### Calculated surface energy, work function and density of states near the Fermi level of films with (110) faces

The following table lists 9 films with (110) faces together with their surface energy, work function and density of states near the Fermi level, values that were obtained from r2SCAN calculations carried out in the unnamed code.

```
crystal,crystal structure,film,surface energy (J/m²),work function (eV),DOS within 0.2 eV of the Fermi level (states/eV per atom)
ZrTi2N2O(110),I4mm,8.7 Å,1.25,2.202,0.50
Th(110),fcc,8.8 Å,1.31,2.865,1.40
TiH2(110),fluorite,7.8 Å,1.70,3.085,0.45
Ti(110),fcc,14.3 Å,2.01,3.286,1.36
NbC(110),rock salt,7.9 Å,3.26,3.697,0.45
Ti4Al5Ag(110),P4/mmm,4.0 Å,1.66,3.927,1.31
InSn(110),P4/mmm,11.7 Å,0.44,4.164,0.46
Ti2TaBi(110),P4/mmm,4.9 Å,1.31,4.224,1.37
TiSiGe(110),Fdd2,4.2 Å,1.32,4.509,0.64
```

- Of all the crystals listed, TiSiGe(110) shows the largest work function (4.509 eV), while the smallest work function belongs to ZrTi2N2O(110) (2.202 eV).
- The density of states near the Fermi level offers little guidance as to the work function here, since the two show no clear connection across the table.
- Although the density of states near the Fermi level of Ti(110) (1.36 states/eV per atom) is almost identical to that of Ti2TaBi(110) (1.37 states/eV per atom), the two differ markedly in work function, with 3.286 eV against 4.224 eV.